**A table of formation energy, effective hole mass, effective electron mass and volume per atom for crystals of space group Cm**

The table lists the formation energy, effective hole mass, effective electron mass and volume per atom of 11 crystals of space group Cm, calculated with LDA in VASP.

```
crystal         formation energy (eV/atom)  hole mass (mₑ)  electron mass (mₑ)  volume per atom (Å³)
Cs2Hg2Sb2Se3S3                     -0.5676            0.51                0.21                  28.8
GaAlSb2                            -0.1182            0.12                0.08                  28.3
Zn7Te5SeS                          -0.4749            0.20                0.10                  24.9
Zn5CdTe2Se3S                       -0.5593            0.22                0.09                  23.8
Zn4TeSe3                           -0.5693            0.23                0.09                  23.0
Zn5CdTeSe3S2                       -0.6272            0.25                0.11                  22.3
YGaInN3                            -0.8865            1.72                0.34                  14.3
Na4SiGeO6                          -2.3552            3.40                0.44                  12.8
Mg2Zn3CdO6                         -2.0496            0.69                0.21                  12.1
Al2Ga3InN6                         -0.9827            0.63                0.22                  11.4
Sc3AlGaIn3N8                       -1.0530            0.60                0.44                  10.9
```

Among these crystals, the formation energy is highest for GaAlSb2 (-0.1182 eV/atom) and lowest for Na4SiGeO6 (-2.3552 eV/atom). Ordered by formation energy, the crystals fall roughly into the reverse order of effective hole mass.

YGaInN3 is an exception: its formation energy is higher than that of Sc3AlGaIn3N8 (-0.8865 eV/atom against -1.0530 eV/atom), yet its effective hole mass is larger (1.72 mₑ against 0.60 mₑ). Averaged over the 5 crystals that contain selenium, the formation energy is -0.5597 eV/atom, against -1.2409 eV/atom for the rest.